# Table of density, density of states at the Fermi level and mean nearest-neighbour distance for crystals of three elements

The density, density of states at the Fermi level and mean nearest-neighbour distance listed here for 11 crystals of three elements are calculated values (rVV10, the unnamed code).

\begin{tabular}{lrrrr}
\hline
crystal & structure & density (g/cm³) & DOS at the Fermi level (states/eV per atom) & mean nearest-neighbour distance (Å) \\
\hline
MnBN2 & P-6m2 & 3.075 & 0.175 & 1.638 \\
ZnCdO2 & P4/mmm & 7.147 & 0.059 & 2.296 \\
TiGeSe4 & P2/m & 5.144 & 0.348 & 2.593 \\
AlBSb2 & P-6m2 & 3.902 & 0.273 & 2.429 \\
TiSeS & P3m1 & 4.173 & 0.215 & 2.485 \\
RuBN2 & P-6m2 & 4.744 & 0.265 & 1.754 \\
SrCdO2 & P4/mmm & 6.179 & 0.012 & 2.481 \\
NbSiC2 & P6\_3mc & 4.758 & 0.466 & 1.976 \\
CdPbO2 & P4/mmm & 9.052 & 0.096 & 2.523 \\
V3Se2S4 & P-3m1 & 4.313 & 0.490 & 2.406 \\
ReMoTe4 & P-6m2 & 8.175 & 0.654 & 2.753 \\
\hline
\end{tabular}

- The density of states at the Fermi level is highest for ReMoTe4 (0.654 states/eV per atom) and lowest for SrCdO2 (0.012 states/eV per atom).
- A plot of mean nearest-neighbour distance against density of states at the Fermi level for these crystals would show scatter rather than a trend.
- Mean density of states at the Fermi level: 0.056 states/eV per atom for the 3 crystals that contain cadmium, 0.361 states/eV per atom for the remaining ones.